### Maximum zone-centre phonon frequency without LO shift, shear modulus and transverse speed of sound computed for crystals with the rock-salt structure

The following table gives calculated values of maximum zone-centre phonon frequency without LO shift, shear modulus and transverse speed of sound for 13 crystals with the rock-salt structure. All calculations used PBEsol and were run in VASP 6.6.1.

```
crystal  max. phonon at Γ, no LO shift (cm⁻¹)  shear modulus (GPa)  transverse speed of sound (km/s)
GdS                                       282                   54                              2.69
MgSe                                      190                   45                              3.24
ThC                                       222                   76                              2.64
TaGe                                      244                   66                              2.35
HfGe                                      228                   52                              2.20
CdSe                                       99                   31                              2.07
GaN                                       242                  154                              4.56
MgO                                       393                  128                              5.96
CeO                                       377                   88                              3.17
HfB                                       473                   92                              2.84
InSe                                      100                   15                              1.52
LaP                                       166                   46                              2.96
MgS                                       245                   55                              4.52
```

A higher maximum zone-centre phonon frequency without LO shift mostly goes with a higher shear modulus in this table. The trend does not hold for every pair. GdS has the higher maximum zone-centre phonon frequency without LO shift (282 cm⁻¹ against 222 cm⁻¹), yet its shear modulus is lower than that of ThC (54 GPa against 76 GPa). With maximum zone-centre phonon frequency without LO shift values of 244 cm⁻¹ and 242 cm⁻¹, TaGe and GaN are almost equal in this respect. Their shear moduli, 66 GPa and 154 GPa, differ clearly.